**Young's modulus, bulk modulus and elastic constant C44 for crystals of three elements**

Calculated values (PET-OMat-S, UPET 0.3.1) of the Young's modulus, bulk modulus and elastic constant C44 are tabulated for 9 crystals of three elements.

\begin{tabular}{lrrr}
\hline
crystal & Young's modulus (GPa) & bulk modulus (GPa) & C44 (GPa) \\
\hline
Rb2WI6 (Fm-3m) & 11.9 & 8.5 & 7.0 \\
NaHgBr2 (R-3m) & 19.7 & 20.0 & 7.8 \\
LiInS2 (I-42d) & 45.3 & 36.9 & 26.0 \\
NaSmS2 (P4/mmm) & 84.8 & 60.4 & 21.8 \\
ZnIn2S4 (spinel) & 77.2 & 66.4 & 41.3 \\
Fe6RuGe (P4/mmm) & 178.3 & 126.9 & 112.3 \\
HfTaSi2 (P4/mmm) & 126.7 & 136.3 & 18.1 \\
Hf2VC3 (I4/mmm) & 415.7 & 240.8 & 154.3 \\
CoIrW6 (Pm-3) & 299.2 & 279.6 & 81.3 \\
\hline
\end{tabular}

The bulk modulus and the Young's modulus tend to increase together. Against the tendency, the Young's modulus of ZnIn2S4 is lower than that of NaSmS2 (77.2 GPa against 84.8 GPa), although ZnIn2S4 has the higher bulk modulus (66.4 GPa against 60.4 GPa). Young's modulus: maximum for Hf2VC3 (415.7 GPa), minimum for Rb2WI6 (11.9 GPa).